We calculated Fermi velocity and density of states near the Fermi level for 8 crystals of two elements. The method was LAK and the program was VASP 6.6.1. The results are collected in the table below. The crystal structures were relaxed beforehand with PBEsol, a different method from the one used for these values. Unlike the other columns, the mean atomic mass was not computed. It is simply read off from the formula.

```
crystal   structure  mean Fermi velocity (×10⁵ m/s)  DOS within 0.2 eV of the Fermi level (states/eV per atom)  mean atomic mass (u)
InPt3    Cu3Au type                             4.3                                                      0.693                   175
Ba2Hg        I4/mmm                             4.4                                                      0.950                   158
AgW            Cmmm                             6.1                                                      0.616                   146
WN         wurtzite                             4.1                                                      0.653                    99
Cu3Au         P-6m2                            10.9                                                      0.300                    97
GeSn          I-4m2                            13.2                                                      0.384                    96
Ni3Sn         Fm-3m                             4.9                                                      0.664                    74
CoGe       P6_3/mmc                             3.5                                                      0.884                    66
```

For most crystals here, the density of states near the Fermi level and the Fermi velocity change in opposite directions. A higher density of states near the Fermi level usually comes with a lower Fermi velocity. Not every pair fits. Compare Ba2Hg (density of states near the Fermi level 0.950 states/eV per atom, Fermi velocity 4.4 ×10⁵ m/s) with WN (density of states near the Fermi level 0.653 states/eV per atom, Fermi velocity 4.1 ×10⁵ m/s). The density of states near the Fermi level is higher for Ba2Hg, and yet the Fermi velocity is higher. Of all the crystals here, GeSn has the highest Fermi velocity, with 13.2 ×10⁵ m/s. The lowest Fermi velocity is found for CoGe, with 3.5 ×10⁵ m/s.